## Computed density, elastic constant C44, elastic constant C13 and transverse speed of sound of crystals that contain germanium

The table lists 10 crystals that contain germanium together with their density, elastic constant C44, elastic constant C13 and transverse speed of sound. All values were calculated with SevenNet-0 in SevenNet.

| crystal | density (g/cm³) | C44 (GPa) | C13 (GPa) | transverse speed of sound (km/s) |
|---|---|---|---|---|
| Zr3GeO8 (R-3m) | 6.0 | 143 | 172 | 3.645 |
| TaCo6Ge6 (P6/mmm) | 9.5 | 24 | 146 | 2.095 |
| HfGeO4 (P-42_1m) | 7.8 | 96 | 145 | 3.593 |
| WGe2 (I4/mmm) | 11.7 | 35 | 127 | 1.962 |
| AlInGeSnO6 (R3) | 5.9 | 33 | 87 | 2.658 |
| Cd2SiGeO6 (R3) | 6.2 | 26 | 85 | 2.748 |
| Si4GeSn3 (R3) | 4.7 | 16 | 46 | 1.783 |
| Si7Ge3Sn2 (P3m1) | 3.9 | 23 | 42 | 2.625 |
| Ge5SnPb4 (I-4m2) | 6.6 | 9 | 37 | 1.173 |
| Ga2GeS (I-42d) | 4.4 | 8 | 35 | 1.361 |

For most crystals here, the transverse speed of sound and the elastic constant C44 change in the same direction. A higher transverse speed of sound usually comes with a higher elastic constant C44. Cd2SiGeO6 and WGe2 go against this tendency. Cd2SiGeO6 has the higher transverse speed of sound of the two (2.748 km/s and 1.962 km/s), but its elastic constant C44 of 26 GPa is lower than that of WGe2, which is 35 GPa.